### Table of elastic constant C12, elastic constant C33 and minimum optical phonon frequency for crystals of space group P6_3/mmc

This table covers 12 crystals of space group P6_3/mmc. Their elastic constant C12, elastic constant C33 and minimum optical phonon frequency were obtained from calculations with PET-OMat-S in UPET.

```
crystal  C12 (GPa)  C33 (GPa)  min. optical phonon at Γ (cm⁻¹)
Zn3Pt2       92.43        193                             42.4
Li3P         21.82        111                            126.1
V2AlN        55.29        308                             95.1
NiRuGe     1574.31        327                           −107.1
LiErTa       48.51        157                             38.0
CrFeGe      221.12        265                             25.1
Li2AuP       66.15         86                            −62.7
CoCu3       138.02        266                            109.5
RbTaBr3      16.87         95                           −132.9
ScTl3C3      85.18         99                           −160.2
La2Pb        43.87         87                             50.9
MnInPt      170.78        171                             34.7
```

Of all entries, the highest minimum optical phonon frequency belongs to Li3P (126.1 cm⁻¹) and the lowest minimum optical phonon frequency to ScTl3C3 (−160.2 cm⁻¹). Knowing the minimum optical phonon frequency of one of these crystals gives little indication of its elastic constant C33.

In the table, negative phonon frequencies denote imaginary frequencies, which indicate that the structure is not stable in this form.